Below are the electron affinity and band gap of 11 films that contain indium. We calculated them with LDA, using GPAW. Structural relaxation was done first, with r2SCAN, not with the method used for the values here.

```
crystal            crystal structure    film  electron affinity (eV)  band gap (eV)
InCl(100)                       Cmcm   8.6 Å                   3.753            1.7
GaIn2SbAs2(010)                 Imm2  12.9 Å                   4.214            0.5
Ga4InP5(010)                      Cm   5.8 Å                   5.141            0.5
GaInS3(100)                     C2/m   8.0 Å                   5.417            1.3
InSb(110)                zinc blende  11.6 Å                   4.095            0.5
InTlTe2(101)                  I4/mcm  10.9 Å                   4.321            0.8
Ga3In3Sb2As4(010)                 Cm  12.8 Å                   4.224            0.5
Ga2InSbAs2(11-20)               P3m1   6.4 Å                   4.821            0.3
GaInAs2(11-20)                  P3m1   8.3 Å                   4.223            1.1
InN(10-10)                  wurtzite   6.1 Å                   4.904            0.6
AlIn2Sb3(11-20)                 P3m1   6.8 Å                   4.567            0.3
```

Of all the crystals here, GaInS3(100) has the largest electron affinity: 5.417 eV. At the other end sits InCl(100), with 3.753 eV. These crystals show no clear relation between band gap and electron affinity.